This table holds calculated minimum direct gaps for 14 crystals of space group P6_3/mmc. The method is HSE06@PBE, and the program is GPAW 26.7.0. The geometries come from an earlier relaxation with PBEsol, not from the method used for the values. Mean atomic mass comes straight from the formula, not from the calculations.

```
crystal  minimum direct gap (eV)  mean atomic mass (u)
C                           6.29                  12.0
SrLiP                       2.27                  41.8
SnO2                        3.44                  50.2
KLaO2                       2.75                  52.5
CaSe                        3.41                  59.5
RbCl                        5.88                  60.5
LuYO3                       5.09                  62.4
Ba3BPO3                     2.52                  62.7
LiTaS2                      2.13                  63.0
WN2                         2.32                  70.6
LiTaSe2                     1.96                  86.5
Cs3AgO                      2.59                 104.5
LiTaTe2                     1.33                 110.8
PbS                         1.89                 119.6
```

The minimum direct gap ranges from 1.33 eV for LiTaTe2 up to 6.29 eV for C. Crystals with a larger minimum direct gap mostly have a lower mean atomic mass. LuYO3 and SrLiP go against this. LuYO3 has the larger minimum direct gap, 5.09 eV to 2.27 eV, while its mean atomic mass of 62.4 u is higher than the 41.8 u of SrLiP. The 4 crystals that contain lithium have a mean minimum direct gap of 1.92 eV. The others average 3.62 eV. LiTaS2 2.13 eV, LiTaSe2 1.96 eV, LiTaTe2 1.33 eV. Going down the group, the minimum direct gap falls at each step.